### Table of ionisation energy and band gap for films with (10-10) faces

The table lists ionisation energy and band gap for 7 films with (10-10) faces, calculated at the optB88-vdW level with CP2K. All crystal structures are those relaxed with PBEsol before the present runs.

| crystal | crystal structure | film | ionisation energy (eV) | band gap (eV) |
|---|---|---|---|---|
| GaAs(10-10) | wurtzite | 3.5 Å | 5.4 | 1.641 |
| Al3GaB2N6(10-10) | – | 9 Å, B at the surface | 6.5 | 3.354 |
| Cd3Se2S(10-10) | P-3m1 | 6.8 Å | 4.4 | 0.414 |
| Al3GaIn2N6(10-10) | – | 9 Å, In at the surface | 5.4 | 1.190 |
| ScGaN2(10-10) | R-3m | 3.6 Å | 4.7 | 0.884 |
| SiGe(10-10) | wurtzite | 6.8 Å, H-capped | 4.8 | 1.216 |
| AlInO3(10-10) | P6_3/mmc | 5.6 Å | 6.3 | 1.547 |

The band gap tends to follow the ionisation energy: a higher ionisation energy usually comes with a larger band gap. The tendency does not hold for Al3GaIn2N6(10-10) and SiGe(10-10). With a higher ionisation energy (5.4 eV against 4.8 eV), Al3GaIn2N6(10-10) still has a smaller band gap (1.190 eV against 1.216 eV). The band gap ranges from 0.414 eV for Cd3Se2S(10-10) to 3.354 eV for Al3GaB2N6(10-10).